## Notes on density of states near the Fermi level and work function in films with (010) faces that contain silicon

Below are 9 films with (010) faces that contain silicon with their density of states near the Fermi level and work function. All values were calculated in SIESTA at the LDA level. The crystal structures used here come from relaxations done with PBE.

| crystal | crystal structure | film | DOS within 0.2 eV of the Fermi level (states/eV per atom) | work function (eV) |
|---|---|---|---|---|
| TiWSi2(010) | P-6m2 | 4.5 Å | 1.0 | 3.7 |
| HfTiSi4(010) | Amm2 | 3.6 Å | 0.9 | 4.6 |
| Pd2SiGe(010) | Pmc2_1 | 18.8 Å | 0.4 | 4.6 |
| ScNbSi2(010) | Pmc2_1 | 5.2 Å | 1.0 | 3.8 |
| TiTaSi4(010) | P2_1/m | 5.4 Å | 0.5 | 4.6 |
| Pt2SiGe(010) | Pmc2_1 | 6.1 Å | 0.6 | 5.0 |
| SiGeC(010) | C2/m | 6.9 Å | 0.3 | 4.6 |
| PtIrSi2(010) | Pmc2_1 | 18.2 Å | 0.2 | 4.8 |
| ZrTiSi4(010) | Amm2 | 5.4 Å | 0.8 | 4.3 |

On the whole, crystals with a higher density of states near the Fermi level have a smaller work function, though not without exception. Pt2SiGe(010) goes against this: its density of states near the Fermi level is higher than that of SiGeC(010) (0.6 states/eV per atom against 0.3 states/eV per atom), yet its work function of 5.0 eV is larger than the 4.6 eV of SiGeC(010). The largest work function in the table is that of Pt2SiGe(010) (5.0 eV), the smallest that of TiWSi2(010) (3.7 eV).